Below are the maximum shift of a host atom, defect formation energy and outward shift of the neighbours for 13 niobium vacancies in crystals that contain nitrogen. I computed every value with MACE-MPA-0 in MACE.

| crystal | crystal structure | defect | max. shift of a host atom (Å) | defect formation energy (eV) | mean outward shift of neighbours (Å) |
|---|---|---|---|---|---|
| Nb3Ga3N8 | P-6 | Nb vacancy, cell of 27 atoms | 1.32 | 6.8 | 0.451 |
| Ta2Nb3CN4 | Cm | Nb vacancy (next to 3 C and 3 N), cell of 29 atoms | 0.21 | 3.1 | 0.130 |
| Hf2NbCN2 | P3m1 | Nb vacancy, cell of 23 atoms | 0.10 | 2.8 | 0.066 |
| TaNbN2 | Cm | Nb vacancy (6-fold site), cell of 23 atoms | 0.13 | 2.8 | 0.024 |
| Nb2WCN2 | Amm2 | Nb vacancy (next to 2 C and 4 N), cell of 29 atoms | 0.17 | 2.6 | 0.098 |
| TaNb2N3 | P-6m2 | Nb vacancy, cell of 23 atoms | 0.12 | 2.5 | 0.059 |
| Nb4CN2 | I-4m2 | Nb vacancy (5-fold site), cell of 34 atoms | 0.09 | 2.3 | 0.010 |
| Nb2MoN3 | P-6m2 | Nb vacancy, cell of 23 atoms | 0.08 | 2.2 | 0.042 |
| NbV2N3 | P-6m2 | Nb vacancy, cell of 23 atoms | 0.08 | 2.2 | 0.038 |
| HfTaNb2N4 | P3m1 | Nb vacancy (site 2 of 2), cell of 31 atoms | 0.10 | 2.0 | 0.052 |
| TaNb5C2N4 | Cm | Nb vacancy (site 3 of 5), cell of 23 atoms | 0.14 | 1.8 | 0.068 |
| Nb5CN4 | I4/m | Nb vacancy (next to 1 C and 5 N), cell of 29 atoms | 0.22 | 0.8 | 0.049 |
| ZrHfNbN3 | Imm2 | Nb vacancy, cell of 29 atoms | 0.12 | 0.8 | 0.063 |

I see a tendency for the outward shift of the neighbours to be larger where the maximum shift of a host atom is larger. The Nb vacancy in Nb5CN4 and the Nb vacancy in Hf2NbCN2 do not fit the trend: maximum shift of a host atom 0.22 Å against 0.10 Å, yet outward shift of the neighbours 0.049 Å against 0.066 Å, so the outward shift of the neighbours of the Nb vacancy in Nb5CN4 is smaller.

These are neutral defects, and their energies assume atoms are exchanged with the pure elements.